### Calculated values of surface energy, density of states near the Fermi level and work function for films that contain titanium

The following table collects the calculated surface energy, density of states near the Fermi level and work function of 11 films that contain titanium. The calculations were carried out in VASP 6.6.1 at the PBEsol level.

```
crystal,crystal structure,film,surface energy (J/m²),DOS within 0.2 eV of the Fermi level (states/eV per atom),work function (eV)
ZrTi2WC4(11-20),R-3m,7.8 Å,3.347,0.337,3.9
TiNi4Mo(110),C2/m,7.5 Å,2.898,0.935,4.6
ZrTiCN(110),P4/mmm,6.7 Å,1.397,0.299,3.1
TiVSi4(010),Amm2,5.2 Å,2.147,0.731,4.6
ZrTiSi2(100),Pmn2_1,5.5 Å,2.072,0.554,3.9
ZrTiSn2(100),Pmn2_1,8.5 Å,1.301,0.849,3.9
Zr2Ti3N5(001),C2/m,14.6 Å,2.142,0.446,2.3
TiNiSi2(001),Pmmn,14.5 Å,1.386,0.594,3.6
TiNbO4(010),Cmmm,13.5 Å,0.571,0.558,4.4
Ti2Co2NiSi4(11-20),P3m1,3.7 Å,1.883,0.667,3.8
TiAl(11-20),WC type,7.1 Å,1.707,0.910,3.5
```

The highest surface energy in the table belongs to ZrTi2WC4(11-20), with 3.347 J/m², and the lowest to TiNbO4(010), with 0.571 J/m². The work function gives no reliable indication of the surface energy in this set.